The table lists 16 crystals that contain nitrogen with their density, shear modulus and minimum optical phonon frequency. We calculate all values with GFN1-xTB in tblite 0.8.0.

<table>
<tr><th>crystal</th><th>structure</th><th>density (g/cm³)</th><th>shear modulus (GPa)</th><th>min. optical phonon at Γ (cm⁻¹)</th></tr>
<tr><td>In4AsN3</td><td>P-43m</td><td>6.155</td><td>16</td><td>47.55</td></tr>
<tr><td>In6P5N</td><td>P31m</td><td>4.760</td><td>25</td><td>47.98</td></tr>
<tr><td>Ga3BiN4</td><td>Pm</td><td>6.839</td><td>28</td><td>62.57</td></tr>
<tr><td>ScGa3In4N8</td><td>Pm</td><td>6.240</td><td>30</td><td>39.03</td></tr>
<tr><td>Ga5As4N</td><td>Imm2</td><td>5.157</td><td>33</td><td>53.39</td></tr>
<tr><td>Ti4MoN3</td><td>P6_3/mmc</td><td>5.926</td><td>70</td><td>40.49</td></tr>
<tr><td>Ti7MoN8</td><td>P2/m</td><td>6.104</td><td>70</td><td>-91.97</td></tr>
<tr><td>TiGa3N4</td><td>Pm-3m</td><td>6.525</td><td>76</td><td>-184.28</td></tr>
<tr><td>Si5PbN8</td><td>I-4</td><td>4.804</td><td>82</td><td>122.40</td></tr>
<tr><td>Ti6CN5</td><td>P2/m</td><td>5.491</td><td>109</td><td>125.55</td></tr>
<tr><td>ZrTi6N7</td><td>C2/m</td><td>6.110</td><td>112</td><td>126.68</td></tr>
<tr><td>HfTi3CN3</td><td>P4mm</td><td>8.047</td><td>121</td><td>108.34</td></tr>
<tr><td>InB3N4</td><td>P-43m</td><td>5.145</td><td>124</td><td>252.13</td></tr>
<tr><td>B5P4N</td><td>Cm</td><td>3.002</td><td>142</td><td>188.90</td></tr>
<tr><td>B3PN2</td><td>Imm2</td><td>3.250</td><td>230</td><td>352.25</td></tr>
<tr><td>B4PN3</td><td>Cm</td><td>3.249</td><td>234</td><td>283.53</td></tr>
</table>

- The shear modulus and the minimum optical phonon frequency tend to rise together. A higher shear modulus usually goes with a higher minimum optical phonon frequency.
- An exception is TiGa3N4 against In6P5N. Its shear modulus is higher (76 GPa against 25 GPa), yet its minimum optical phonon frequency is lower (-184.28 cm⁻¹ against 47.98 cm⁻¹).
- The mean minimum optical phonon frequency is 269.20 cm⁻¹ for the 4 crystals that contain boron and 41.48 cm⁻¹ for all others.
- The minimum optical phonon frequency ranges from -184.28 cm⁻¹ for TiGa3N4 to 352.25 cm⁻¹ for B3PN2.

Look for negative values in the phonon frequencies. Each one stands for an imaginary frequency, and any imaginary frequency tells us the structure is unstable in this form.